Calculated band gaps for crystals of space group R3 that contain nitrogen

The band gaps given here for 8 crystals of space group R3 that contain nitrogen were obtained by calculation, using LAK as implemented in VASP 6.6.1. The crystal structures had been relaxed with r2SCAN before these calculations were made. Unlike the other columns, the mean atomic mass was not calculated but taken from the formula of each crystal.

```
crystal      mean atomic mass (u)  band gap (eV)
Ga3AsN2                      52.0            0.2
TaNb5N6                      60.8            0.0
Ga3SbN2                      59.8            0.0
Al2Ga3InN6                   38.5            2.8
ScAlGa3InN6                  40.0            2.6
Ga3PN2                       44.7            0.9
ZrHf3WMoN6                   82.5            0.0
Sc2Ga3InN6                   41.5            2.6
```

As a general tendency, the band gap is smaller where the mean atomic mass is higher.